## Crystals of space group C2/m and their calculated density and volume per atom

The entries in the table are the density and volume per atom of 15 crystals of space group C2/m, computed with PBE in the unnamed code. The mean atomic mass is simply obtained from the formula, whereas the other values come from the calculations.

\begin{tabular}{lrrr}
\hline
crystal & density (g/cm³) & volume per atom (Å³) & mean atomic mass (u) \\
\hline
AuBi & 12.08 & 27.91 & 203 \\
Hg & 10.65 & 31.26 & 201 \\
Sn & 7.14 & 27.62 & 119 \\
Zn3H & 6.51 & 12.56 & 49 \\
Ga & 6.04 & 19.16 & 70 \\
ZrSb4S3 & 5.32 & 26.33 & 84 \\
ZrO2 & 4.52 & 15.08 & 41 \\
TiSi2 & 3.88 & 14.83 & 35 \\
Mg3ZrN2 & 3.27 & 16.26 & 32 \\
Si2F3 & 2.83 & 13.26 & 23 \\
B5P & 2.71 & 8.70 & 14 \\
NaP2 & 2.22 & 21.15 & 28 \\
Cs & 1.91 & 115.62 & 133 \\
Mg & 1.74 & 23.14 & 24 \\
K & 0.88 & 73.76 & 39 \\
\hline
\end{tabular}

The highest density in the table belongs to AuBi (12.08 g/cm³), the lowest to K (0.88 g/cm³). The mean atomic mass and the density go roughly hand in hand: a higher mean atomic mass usually comes with a higher density. An exception is found in Cs and ZrO2, where the crystal with the higher mean atomic mass, Cs (133 u against 41 u), has the lower density, 1.91 g/cm³ against 4.52 g/cm³. Why is Cs less dense than ZrO2 when its atoms are heavier? The volume per atom of Cs is 115.62 Å³, against 15.08 Å³ for ZrO2. Because density equals the mean atomic mass divided by the volume per atom, the extra room taken by each atom of Cs accounts for its lower density.